## Crystals of three elements: calculated band gap and effective electron mass

In the table, calculated values of the band gap and effective electron mass are given for 11 crystals of three elements. The calculations were performed with GPAW at the LDA level. Structural relaxation had been performed with HSE06 before the calculations reported here. The mean atomic mass was determined from the formula of each crystal, not from the calculations.

| crystal | structure | band gap (eV) | mean atomic mass (u) | electron mass (mₑ) |
|---|---|---|---|---|
| NbCoSi | half-Heusler | 0.8 | 59.97 | 0.20 |
| NbCoGe | half-Heusler | 1.1 | 74.82 | 0.23 |
| GaAlAs2 | P3m1 | 0.7 | 61.64 | 0.07 |
| ScCuSe2 | R-3m | 0.8 | 66.61 | 0.70 |
| GaSiO3 | P-31m | 3.8 | 29.16 | 0.40 |
| BaW2Se6 | C2/m | 0.4 | 108.76 | 0.39 |
| BaTiO3 | Amm2 | 2.3 | 46.64 | 0.79 |
| Ga2AsP | P2_1/m | 0.4 | 61.34 | 0.18 |
| Ge3Se4O2 | P1 | 1.2 | 62.86 | 0.33 |
| MgPbP2 | I-42d | 0.4 | 73.36 | 0.05 |
| CuScO2 | R-3m | 2.2 | 35.12 | 0.70 |

For the 4 entries that contain oxygen, the band gap averages 2.4 eV. The remaining entries average 0.7 eV. Where the band gap is larger, the effective electron mass is mostly larger too. NbCoSi goes against this: its band gap is larger than that of BaW2Se6 (0.8 eV against 0.4 eV), yet its effective electron mass is smaller (0.20 mₑ against 0.39 mₑ). A further exception is observed for Ge3Se4O2 and ScCuSe2: the band gap of Ge3Se4O2 is larger (1.2 eV against 0.8 eV), but its effective electron mass is smaller than that of ScCuSe2 (0.33 mₑ against 0.70 mₑ).